Listed here are 9 crystals that contain silicon with their elastic constant C12, elastic constant C13 and shear modulus, all calculated with PET-OMAD-S using UPET.

| crystal | structure | C12 (GPa) | C13 (GPa) | shear modulus (GPa) |
|---|---|---|---|---|
| LiSiGe | R3m | 34.2 | -1 | 29 |
| SiGe2Pb | R3m | 39.8 | 37 | 20 |
| Si2Ge | P-3m1 | 49.6 | 41 | 47 |
| SiGe5 | I-4m2 | 26.8 | 48 | 42 |
| CdAg2SiSe4 | I-42m | 48.1 | 50 | 15 |
| Y4Pd4SiBi | P4/m | 69.9 | 80 | 29 |
| ZrTiSi2 | P-6m2 | 95.9 | 92 | 66 |
| VW3Si7Ge | I4mm | 58.6 | 95 | 158 |
| MoSi2 | P6_222 | 81.4 | 129 | 133 |

The values of elastic constant C12 span the interval between SiGe5, with 26.8 GPa, and ZrTiSi2, with 95.9 GPa. Crystals with a higher elastic constant C12 tend to have a higher elastic constant C13 as well. Compare SiGe2Pb with SiGe5: the elastic constant C12 is 39.8 GPa for SiGe2Pb and 26.8 GPa for SiGe5, so higher for SiGe2Pb, whereas the elastic constant C13 of SiGe2Pb, 37 GPa, is lower than that of SiGe5, 48 GPa. Taking the 5 crystals that contain germanium separately gives a mean elastic constant C12 of 41.8 GPa, while the remaining crystals average 73.8 GPa.